# Minimum direct gaps of crystals that contain bismuth

This table contains calculated values of minimum direct gaps for 12 crystals that contain bismuth. The calculations used TASK and were carried out in GPAW 26.7.0. The geometries are those obtained from an earlier relaxation with PBEsol. The mean atomic mass follows from the chemical formula and is therefore not an output of the calculations.

| crystal | mean atomic mass (u) | minimum direct gap (eV) |
|---|---|---|
| YPdBi (half-Heusler) | 135 | 0.485 |
| Y2CoAgBi2 (R3m) | 127 | 0.543 |
| ZrCoBi (half-Heusler) | 120 | 2.102 |
| YNiBi (half-Heusler) | 119 | 1.339 |
| SrMg2Bi2 (P-3m1) | 111 | 2.291 |
| ScBiTeO2 (I4mm) | 83 | 2.411 |
| Ba2TaBiO6 (Fm-3m) | 76 | 3.538 |
| GaBiO3 (Imma) | 65 | 2.933 |
| GaBiO3 (cubic perovskite) | 65 | 3.046 |
| Li2BiSbO6 (R3) | 44 | 2.950 |
| Sc3BiO6 (R3) | 44 | 4.104 |
| Mg3BiH3 (Pm-3m) | 41 | 3.773 |

On the whole, minimum direct gap decreases as mean atomic mass increases. Entries with a higher mean atomic mass mostly show a smaller minimum direct gap. Compare Ba2TaBiO6 (mean atomic mass 76 u, minimum direct gap 3.538 eV) with Li2BiSbO6 (mean atomic mass 44 u, minimum direct gap 2.950 eV). Here the crystal with the higher mean atomic mass has the larger minimum direct gap.